# Calculated defect formation energy and maximum shift of a host atom of point defects in crystals that contain calcium

For 16 point defects in crystals that contain calcium, the defect formation energy and maximum shift of a host atom were calculated with PBE using GPAW, and the values are given below.

```
crystal    crystal structure                                            defect  defect formation energy (eV)  max. shift of a host atom (Å)
SrCaBr4                 R-3m                      Sr vacancy, cell of 23 atoms                           8.0                           0.13
CaGa2               P6_3/mmc                  C interstitial, cell of 25 atoms                           2.3                           0.80
SrCaGe                  Pnma                      Ge vacancy, cell of 23 atoms                           3.0                           0.15
SrCaTeS                  R3m                       S vacancy, cell of 27 atoms                           4.7                           0.07
CaGaGeH                 P3m1                       H vacancy, cell of 35 atoms                           0.3                           0.20
CaBe2Ge2              P4/nmm                 Ca interstitial, cell of 31 atoms                           4.3                           1.33
CaCuF4                I4/mcm               Ca-on-Cu antisite, cell of 24 atoms                          −6.4                           0.21
CaZn2Si2                Imm2        Si vacancy (4-fold site), cell of 24 atoms                           0.5                           0.10
Ca2SnPCl3             P4/mmm                 Cu interstitial, cell of 29 atoms                           3.0                           0.38
CaZn2BiAs               P3m1                 Bi interstitial, cell of 31 atoms                           2.7                           3.48
Ba3CaH8                Pm-3m                      Ba vacancy, cell of 47 atoms                           5.8                           0.42
CaIn2As2            P6_3/mmc               In-on-Ca antisite, cell of 30 atoms                           2.7                           0.04
CaPbB4C4                I422               Pb-on-Ca antisite, cell of 40 atoms                           3.6                           0.08
CaRu2Ge2              I4/mmm               Ca-on-Ru antisite, cell of 25 atoms                           2.0                           0.25
CaClF                      –  F vacancy (site 1 of 3), sheet, cell of 35 atoms                           6.2                           0.46
KCaCO3F                P-6m2                       K vacancy, cell of 27 atoms                           4.3                           0.25
```

No consistent trend of the defect formation energy with the maximum shift of a host atom could be identified in the table. The lowest defect formation energy was calculated for the Ca-on-Cu antisite in CaCuF4 and the highest for the Sr vacancy in SrCaBr4, with values of −6.4 eV and 8.0 eV respectively.

The defects are taken as neutral, and their energies refer to atoms exchanged with the pure elements.